Calculated maximum instantaneous d-shell moment and maximum lasting d-shell moment of crystals that contain hafnium

The maximum instantaneous d-shell moment and maximum lasting d-shell moment shown here for 17 crystals that contain hafnium are calculated values. w2dynamics 1.1.5 on the bands of Quantum ESPRESSO 7.5 was used, with PBEsol+DMFT as the method. The calculations were done on structures that had previously been relaxed with r2SCAN. The calculations assume a paramagnet at 600 K. The mean atomic mass is not a calculated result but follows from the formula.

| crystal | max. instantaneous moment of a d shell (μB) | max. lasting moment of a d shell (μB) | mean atomic mass (u) |
|---|---|---|---|
| HfNbV2N4 (P4/mmm) | 2.601 | 2.3 | 53.7 |
| HfV3N4 (Pm-3m) | 1.925 | 0.9 | 48.4 |
| Ba2HfNbO6 (Fm-3m) | 1.479 | 0.4 | 64.2 |
| Hf5TiSi4 (P4/m) | 1.640 | 0.3 | 105.3 |
| HfV2SiC4 (P3m1) | 1.732 | 0.3 | 44.6 |
| HfAlCo2 (P4/mmm) | 1.414 | 0.3 | 80.8 |
| HfWMoN3 (Imm2) | 1.681 | 0.2 | 83.4 |
| Hf2TiN3 (P2_1/m) | 1.456 | 0.1 | 74.5 |
| HfTaMoC3 (Imm2) | 1.744 | 0.1 | 81.9 |
| ZrHfTiN3 (P3m1) | 1.431 | 0.1 | 59.9 |
| Hf5TiTe6 (P-62m) | 1.691 | 0.1 | 142.2 |
| HfTi2N (Cmmm) | 1.572 | 0.1 | 72.1 |
| HfNb2C3 (P-3m1) | 1.651 | 0.1 | 66.7 |
| ZrHfRuN3 (P3m1) | 1.293 | 0.0 | 68.8 |
| Hf2Al3Rh (R-3m) | 1.185 | 0.0 | 90.1 |
| HfRhSb (half-Heusler) | 1.165 | 0.0 | 134.4 |
| LiHfAlPd (F-43m) | 0.835 | 0.0 | 79.7 |

When the crystals are compared by maximum lasting d-shell moment, those with the larger values are mostly found to have a larger maximum instantaneous d-shell moment too. An exception is found for Ba2HfNbO6 and HfTaMoC3: the maximum lasting d-shell moment of Ba2HfNbO6 is larger (0.4 μB against 0.1 μB), yet its maximum instantaneous d-shell moment is smaller (1.479 μB against 1.744 μB). For HfNbV2N4, a maximum instantaneous d-shell moment of 2.601 μB is calculated, which is the largest in the table. The smallest maximum instantaneous d-shell moment is that of LiHfAlPd, 0.835 μB. The mean maximum instantaneous d-shell moment is 2.086 μB for the 3 crystals that contain vanadium and 1.446 μB for all others.